r2SCAN+D3(BJ) calculations performed in GPAW provide the density and mean nearest-neighbour distance of the 8 crystals that contain arsenic collected here.

| crystal | structure | density (g/cm³) | mean nearest-neighbour distance (Å) |
|---|---|---|---|
| GaAs | Pa-3 | 5.77 | 2.4139 |
| Ga3SbAs2 | P3m1 | 5.44 | 2.4756 |
| Ba3AsN | Pm-3m | 5.23 | 2.9343 |
| Ga3AlAs4 | P3m1 | 4.92 | 2.4457 |
| Ga3AlAs4 | P-43m | 4.92 | 2.4461 |
| AlGa3As2P2 | Cmm2 | 4.34 | 2.3895 |
| B2AsP | P-4m2 | 4.24 | 1.9934 |
| CaMg2AsN | P4/mmm | 3.50 | 2.3352 |

Mean nearest-neighbour distance and density are positively correlated in this set: crystals whose mean nearest-neighbour distance is larger mostly have a higher density. One exception concerns Ba3AsN and GaAs. The mean nearest-neighbour distance is larger for Ba3AsN (2.9343 Å) than for GaAs (2.4139 Å), whereas the density is lower for Ba3AsN (5.23 g/cm³) than for GaAs (5.77 g/cm³). The mean density is 5.08 g/cm³ for the 5 crystals that contain gallium and 4.32 g/cm³ for all other crystals in the table. Although the mean nearest-neighbour distance of GaAs, 2.4139 Å, is almost equal to that of AlGa3As2P2, 2.3895 Å, their densities differ clearly, at 5.77 g/cm³ and 4.34 g/cm³.